We consider 13 point defects in crystals that contain iron. Their change in volume per atom and distance to the site's neighbours were calculated with LAMMPS at the EAM level and are listed below.

```
crystal	crystal structure	defect	change in volume (%)	mean distance to neighbours (Å)
Fe3CoNi2	P3m1	16.7% Pt	-0.54	2.64
Fe	bcc	12.5% Ni	-0.52	2.48
Fe2Ni	I4/mmm	Pt-doped, −2% biaxial strain in the (001) plane, cell of 27 atoms	-0.26	2.53
Fe3Co2Ni	P-3m1	Pt-doped, cell of 36 atoms	-0.09	2.49
FePd3	Cu3Au type	25% Ni	-0.08	2.71
Fe4CoNi3	Cmmm	8.33% Pt	0.26	2.55
Fe5Co4Ni	P4/mmm	10% Cu	0.31	2.47
FeNiPdPt	Pmmm	12.5% Al	0.59	2.66
Fe7CoNi6	P4/mmm	16.7% Cu	0.79	2.56
Fe3Ni4	R3m	8.33% Mo	1.11	2.55
FeCo2	P-3m1	25% Pt	1.18	2.54
Fe2CoNi2	I4mm	10% Al	1.59	2.59
Fe3CoNi8	Pmmm	6.25% Al	1.67	2.55
```

Of the crystals listed, Fe3CoNi8 with 6.25% Al has the largest change in volume per atom, 1.67 %, and Fe3CoNi2 with 16.7% Pt the smallest, -0.54 %. Knowing the change in volume per atom of a crystal in this table does not allow a reliable estimate of its distance to the site's neighbours.